**Table of mean nearest-neighbour distance and net spin moment per atom for crystals of space group P4mm**

The table holds calculated mean nearest-neighbour distance and net spin moment per atom for 16 crystals of space group P4mm. The method was PBEsol, and the program was Quantum ESPRESSO 7.5.

```
crystal      mean nearest-neighbour distance (Å)  net moment per atom (μB)
MnFeNiPd                                    2.52                       1.9
Fe5Co6NiPt2                                 2.42                       1.8
Fe2Co3Ni3                                   2.45                       1.5
Fe2Co3Pt3                                   2.51                       1.5
Mn2Cu2PbAs                                  2.59                       1.3
Mn3Co3Ni2N2                                 1.99                       1.2
Co3Ni3Pt2                                   2.53                       1.0
ZnCo3PdPt3                                  2.61                       0.9
FeNi3Pt4                                    2.57                       0.8
CoNi3Pt4                                    2.56                       0.7
CrFeNiCu                                    2.42                       0.6
CoNiCu2                                     2.44                       0.5
Na2Mn2AsP                                   2.50                       0.5
Co3Pd3Sb2                                   2.62                       0.2
ScNbFeRu                                    2.65                       0.0
Nb3Ru3CN5                                   2.12                       0.0
```

The mean nearest-neighbour distance and the net spin moment per atom show no clear relation in this table. The mean nearest-neighbour distance of Fe2Co3Pt3 is 2.51 Å, close to the 2.50 Å of Na2Mn2AsP. The net spin moment per atom, however, is 1.5 μB for Fe2Co3Pt3 and 0.5 μB for Na2Mn2AsP.